## Crystals that contain selenium: density and volume per atom from calculations

What you see in the table are the density and volume per atom of 16 crystals that contain selenium, calculated with SevenNet-l3i5 using SevenNet 0.13.0. Keep in mind that the mean atomic mass comes from the formula, not from the calculations.

```
crystal             density (g/cm³)  mean atomic mass (u)  volume per atom (Å³)
BaAg2GeSeS3 (Cm)               4.92                    75                  25.3
CaMg2CdSe4 (Cm)                3.61                    65                  29.7
Cu3TeSe2 (P3m1)                6.13                    79                  21.5
HfSe2 (I4_1/amd)               6.91                   112                  26.9
Pb2SeS (P4/mmm)                7.63                   131                  28.6
Na4Mg2SeS3 (Fmm2)              2.01                    32                  26.1
Sn3PbSeS3 (P4/mmm)             5.86                    92                  26.2
PbSe (CsCl type)               8.84                   143                  26.9
ZrSeO (P2_13)                  6.04                    62                  17.1
Mg6Te5Se (C2/m)                4.65                    72                  25.7
Pb6Te5Se (P-3m1)               7.87                   163                  34.5
Cd8Se5S3 (R3m)                 5.07                    87                  28.5
Sn2PbSe3 (P-3m1)               6.60                   114                  28.6
InCuSe2 (Pmn2_1)               5.45                    84                  25.6
Cd5SeS4 (R3m)                  4.75                    77                  26.9
Mg2PbTe2Se (Imm2)              4.47                    98                  36.5
```

As a rough pattern, crystals with a higher mean atomic mass also tend to have a higher density, though not every pair follows it. Mg2PbTe2Se and ZrSeO go against the trend. Mg2PbTe2Se has the higher mean atomic mass of the two (98 u versus 62 u), but its density of 4.47 g/cm³ is lower than the 6.04 g/cm³ we get for ZrSeO.

Here Mg2PbTe2Se has heavier atoms than ZrSeO and is still less dense. The explanation is the volume: each atom of Mg2PbTe2Se takes 36.5 Å³, each atom of ZrSeO only 17.1 Å³. Density is mean atomic mass divided by volume per atom, so nothing else is needed. The 4 crystals that contain magnesium have a mean density of 3.69 g/cm³. For the rest, the mean is 6.34 g/cm³.